Calculated formation energy, density, Debye temperature and mean nearest-neighbour distance for crystals of space group Imm2

This report covers 11 crystals of space group Imm2. Their formation energy, density, Debye temperature and mean nearest-neighbour distance were obtained from PET-OMAD-S calculations carried out with UPET.

\begin{tabular}{lrrrr}
\hline
crystal & formation energy (eV/atom) & density (g/cm³) & elastic Debye temperature (K) & mean nearest-neighbour distance (Å) \\
\hline
NbMo & -0.08 & 9.603 & 336.5 & 2.73 \\
Al4GaIn2N7 & -0.88 & 5.035 & 597.7 & 1.93 \\
Zr8TeSe3N8 & -1.72 & 6.543 & 451.7 & 2.29 \\
Zn3SeS2 & -0.77 & 4.645 & 317.6 & 2.34 \\
Cd3SeS2 & -0.61 & 5.150 & 195.0 & 2.54 \\
Ti2W2CN & -0.68 & 11.123 & 422.1 & 2.04 \\
Hg3SeS2 & -0.19 & 7.796 & 152.7 & 2.56 \\
TaNbCS & -0.76 & 10.062 & 526.1 & 2.32 \\
Zr8Te3SeN8 & -1.62 & 6.764 & 419.7 & 2.32 \\
ZrHfW2Mo2 & -0.15 & 12.855 & 279.4 & 2.81 \\
SiGe5Pb4 & 0.26 & 6.916 & 165.6 & 2.61 \\
\hline
\end{tabular}

In the Debye temperature column the two ends are Al4GaIn2N7 and Hg3SeS2: Al4GaIn2N7 has the highest Debye temperature with 597.7 K, and Hg3SeS2 the lowest Debye temperature with 152.7 K. There is a tendency in the table: a larger mean nearest-neighbour distance mostly comes with a lower Debye temperature.

An example that breaks the trend is NbMo, which has a larger mean nearest-neighbour distance than Cd3SeS2 (2.73 Å and 2.54 Å) but a Debye temperature that is higher (336.5 K and 195.0 K). For Zn3SeS2 the mean nearest-neighbour distance is 2.34 Å, for TaNbCS it is 2.32 Å, almost the same. Their Debye temperature, on the other hand, is 317.6 K and 526.1 K.